What this table holds is the elastic constant C33 and elastic constant C12 of 13 crystals of three elements. None of it is measured: every value comes from PBEsol calculations run in GPAW 26.7.0.

| crystal | structure | C33 (GPa) | C12 (GPa) |
|---|---|---|---|
| Nb2RuMo | P4/mmm | 430 | 170 |
| H4NF | P6_3mc | 46 | 33 |
| SiSn3O8 | R-3 | 456 | 176 |
| ZnCdSe2 | P-4m2 | 78 | 32 |
| Cd2PI | R3m | 31 | 36 |
| Ge2SeS | R-3m | 115 | 29 |
| TaMoC2 | P-6m2 | 825 | 228 |
| SiGe2Pb | P-4m2 | 86 | 30 |
| ZrPb2O6 | P-3m1 | 138 | 121 |
| AgGaS2 | P3m1 | 195 | 60 |
| HgPbTe2 | P4/mmm | 94 | 47 |
| NaCrS2 | P-3m1 | 111 | 43 |
| ScAlAs2 | P4/mmm | 170 | 74 |

If you run down the column, TaMoC2 has the highest elastic constant C12 at 228 GPa, and Ge2SeS has the lowest at 29 GPa. There is a tendency here: where the elastic constant C12 is higher, the elastic constant C33 is usually higher too. An exception is Cd2PI: its elastic constant C12 is higher than that of Ge2SeS (36 GPa against 29 GPa), yet its elastic constant C33 is lower (31 GPa against 115 GPa).